On the Fermi velocity and density of states near the Fermi level of crystals of space group P6_3/mmc

Calculations with LDA in VASP yield the Fermi velocity and density of states near the Fermi level of 7 crystals of space group P6_3/mmc, which the table collects.

```
crystal  mean Fermi velocity (×10⁵ m/s)  DOS within 0.2 eV of the Fermi level (states/eV per atom)
FeSi                                2.1                                                        0.7
BaGe                                2.2                                                        2.5
Pd                                  2.5                                                        2.1
ThSi                                2.7                                                        0.5
Co                                  2.9                                                        1.0
Au                                 13.0                                                        0.3
Ag                                 13.6                                                        0.3
```

A higher Fermi velocity is, for the most part, accompanied by a lower density of states near the Fermi level. Pd and FeSi depart from this pattern. The Fermi velocity is higher for Pd (2.5 ×10⁵ m/s) than for FeSi (2.1 ×10⁵ m/s), yet the density of states near the Fermi level of Pd, at 2.1 states/eV per atom, is higher than the 0.7 states/eV per atom found for FeSi.